# Calculated formation energy and band gap of crystals of space group Imm2

We calculated the formation energy and band gap of 10 crystals of space group Imm2 with r2SCAN+rVV10 in the unnamed plane-wave code. The results are collected in the table below.

\begin{tabular}{lrr}
\hline
crystal & formation energy (eV/atom) & band gap (eV) \\
\hline
BaHf2PbO6 & -3.27 & 4.1 \\
SrHf2PbO6 & -3.26 & 3.9 \\
CaHf2PbO6 & -3.24 & 3.8 \\
BaTi2PbO6 & -3.05 & 2.6 \\
ZnCd2O3 & -1.33 & 0.2 \\
HfNb3O8 & -3.04 & 0.0 \\
NbMo3S8 & -1.11 & 0.0 \\
ZrV2CN2 & -1.17 & 0.0 \\
ZrHfTiN3 & -1.98 & 0.0 \\
Al5CoPd3 & -0.59 & 0.0 \\
\hline
\end{tabular}

Consider the series CaHf2PbO6 3.8 eV, SrHf2PbO6 3.9 eV, BaHf2PbO6 4.1 eV. One element is replaced by the next one down the same group, and each time the band gap increases. Crystals with a larger band gap mostly have a lower formation energy. This is a tendency, not a strict rule. The tendency does not hold for ZnCd2O3 and HfNb3O8. For ZnCd2O3, the band gap is 0.2 eV and the formation energy is −1.33 eV/atom. For HfNb3O8, they are 0.0 eV and −3.04 eV/atom. So ZnCd2O3 has the larger band gap but the higher formation energy. Split the table in two groups. The 4 crystals that contain lead have a mean band gap of 3.6 eV, and all others have a mean of 0.0 eV.